**Crystals that contain iodine: volume per atom and density**

For 7 crystals that contain iodine, I calculated volume per atom and density with BLYP+D3(BJ) in VASP 6.6.1, and the table collects them.

| crystal | structure | volume per atom (Å³) | density (g/cm³) |
|---|---|---|---|
| CuI | Cmcm | 24.6 | 6.430 |
| CuI | P4/nmm | 24.9 | 6.338 |
| CuI | zinc blende | 26.8 | 5.902 |
| Ba2IBrF2 | P4mm | 27.6 | 5.199 |
| FeI2 | CdI2 type | 29.8 | 5.749 |
| KI | CsCl type | 37.3 | 3.691 |
| CsSnI3 | cubic perovskite | 47.8 | 4.394 |

For CuI (Cmcm) the volume per atom is 24.6 Å³, the smallest in the set, whereas CsSnI3 reaches 47.8 Å³, the largest. In general, a higher density goes with a smaller volume per atom in this table. Not every crystal follows the trend. For FeI2 the density is 5.749 g/cm³, higher than the 5.199 g/cm³ of Ba2IBrF2, and still its volume per atom (29.8 Å³) is larger than that of Ba2IBrF2 (27.6 Å³). Heavier atoms are the whole story here. FeI2 averages 103.2 u per atom and Ba2IBrF2 only 86.6 u, so dividing by the volume per atom still leaves FeI2 denser, even with its larger volume.